# Results for crystals of space group Pmm2 that contain iodine: volume per atom and band gap

You'll find 9 crystals of space group Pmm2 that contain iodine listed below together with their volume per atom and band gap, each calculated with PBE using VASP.

\begin{tabular}{lrr}
\hline
crystal & volume per atom (Å³) & band gap (eV) \\
\hline
Cs2Pb2I3Cl3 & 45.3 & 1.911 \\
CaCdAsI & 39.8 & 1.077 \\
CaMgAsI & 37.3 & 1.058 \\
BaSnAsI & 50.9 & 0.000 \\
CsGeI2Br & 40.7 & 1.421 \\
Ba2SnPbAs2I2 & 51.1 & 0.000 \\
CaPbPI & 42.1 & 0.000 \\
MgCuPI & 26.5 & 0.000 \\
Cs2Pb2I3F3 & 42.2 & 2.575 \\
\hline
\end{tabular}

If you take the 3 crystals that contain caesium, their mean band gap comes to 1.969 eV, against 0.356 eV for the remainder. The volume per atom does not follow the band gap in any clear way in this set.

These results don't show whether each crystal can be made, and a few of them have only ever existed on paper.